For 11 crystals that contain silicon, I calculated formation energy and volume per atom with PBEsol in VASP 6.6.1, and the table collects them.

```
crystal             formation energy (eV/atom)  volume per atom (Å³)
CaSi2O5 (C2/c)                           -3.01                  10.1
TiIrSi (Pnma)                            -1.05                  14.3
Zr3Ru2MoSi3 (Amm2)                       -0.92                  15.8
ZrTi2TaSi4 (Pmmm)                        -0.51                  15.4
Ni2IrMoSi4 (Pm)                          -0.50                  13.0
ZrTaSi2 (Pmmm)                           -0.43                  16.4
HfTiV2Si4 (R3m)                          -0.41                  14.7
GaAu6Si2 (P-62m)                          0.05                  16.5
SiSn7 (P3m1)                              0.07                  32.8
Si8SnC (R3m)                              0.28                  19.2
FeSi (zinc blende)                        0.75                  16.6
```

Crystals with a higher formation energy mostly have a larger volume per atom as well, though not in every case. Ni2IrMoSi4 goes against this: its formation energy is higher than that of Zr3Ru2MoSi3 (-0.50 eV/atom against -0.92 eV/atom), yet its volume per atom is smaller, 13.0 Å³ against 15.8 Å³.